**Crystals that contain carbon: band gap, bulk modulus and mean nearest-neighbour distance**

The table holds 11 crystals that contain carbon. It lists their band gap, bulk modulus and mean nearest-neighbour distance. VASP 6.6.1 was used to compute these with optB88-vdW.

| crystal | structure | band gap (eV) | bulk modulus (GPa) | mean nearest-neighbour distance (Å) |
|---|---|---|---|---|
| Se2C | rutile | 2.044 | 6.57 | 1.709 |
| CS2 | rutile | 2.685 | 6.94 | 1.555 |
| CO2 | rutile | 6.438 | 10.66 | 1.174 |
| CO2 | Cmce | 6.492 | 12.18 | 1.173 |
| CO2 | Pa-3 | 6.748 | 13.20 | 1.173 |
| HfC | zinc blende | 0.307 | 161.21 | 2.181 |
| SiC | wurtzite | 2.447 | 211.68 | 1.894 |
| TaC | zinc blende | 0.000 | 225.61 | 2.094 |
| HfC | rock salt | 0.000 | 243.47 | 2.324 |
| V2CN | P-6m2 | 0.000 | 256.69 | 1.977 |
| TaC | rock salt | 0.000 | 324.98 | 2.242 |

Of all crystals here, TaC (rock salt) has the highest bulk modulus. Its value is 324.98 GPa. The lowest bulk modulus is that of Se2C, at 6.57 GPa. Crystals with a higher bulk modulus mostly have a smaller band gap. This is a tendency, not a strict rule. Compare CO2 (Pa-3) with Se2C. The bulk modulus is higher for CO2 (Pa-3), at 13.20 GPa against 6.57 GPa. The band gap of CO2 (Pa-3), 6.748 eV, is nevertheless larger than that of Se2C, 2.044 eV. The mean bulk modulus is 12.01 GPa for the 3 crystals that contain oxygen. It is 179.64 GPa for the others.